Using UPET 0.3.1 with PET-OMAD-S, we calculated the estimated Vickers hardness, Poisson's ratio and minimum optical phonon frequency of 15 crystals that contain arsenic. The table summarizes the values.

| crystal | estimated Vickers hardness (GPa) | Poisson's ratio | min. optical phonon at Γ (cm⁻¹) |
|---|---|---|---|
| Al2AsP (P2_13) | 6.2 | 0.267 | 84.44 |
| GaB4As5 (Cm) | 12.8 | 0.206 | 84.40 |
| Al5As2P3 (I-4m2) | 6.0 | 0.279 | 75.42 |
| Al2AsP (Cm) | 5.8 | 0.282 | 71.04 |
| Ga3AsPN (P3m1) | 6.4 | 0.293 | 55.05 |
| Al7Sb4As3 (Cm) | 4.7 | 0.267 | 53.06 |
| Al6AsPN4 (P3m1) | 5.7 | 0.359 | 49.07 |
| Al3SbAs2 (Cm) | 5.0 | 0.270 | 47.28 |
| Ga2In3As4P (Imm2) | 4.4 | 0.289 | 43.00 |
| GaIn3As3N (Pm) | 4.5 | 0.304 | 37.66 |
| In4SbAs2P (Cm) | 3.6 | 0.302 | 36.98 |
| In8As7P (Pm) | 4.0 | 0.293 | 35.83 |
| In4As2PN (Cm) | 4.2 | 0.315 | 34.24 |
| AlIn5Sb4As2 (Cm) | 3.2 | 0.299 | 33.39 |
| In3SbAs2 (Cm) | 3.4 | 0.297 | 30.57 |

The Poisson's ratio ranges from 0.206 for GaB4As5 to 0.359 for Al6AsPN4. The minimum optical phonon frequency and the Poisson's ratio mostly move in opposite directions. A crystal with a higher minimum optical phonon frequency usually has a lower Poisson's ratio. Comparing Al6AsPN4 with In8As7P shows an exception. The minimum optical phonon frequency of Al6AsPN4 is higher (49.07 cm⁻¹ against 35.83 cm⁻¹), while its Poisson's ratio is higher (0.359 against 0.293). A further exception appears for Ga3AsPN and Al3SbAs2. Although the minimum optical phonon frequency of Ga3AsPN (55.05 cm⁻¹) is higher than that of Al3SbAs2 (47.28 cm⁻¹), the Poisson's ratio of Ga3AsPN, 0.293, is higher than the 0.270 found for Al3SbAs2. The mean Poisson's ratio is 0.318 for the 4 crystals that contain nitrogen, and 0.277 for all the others.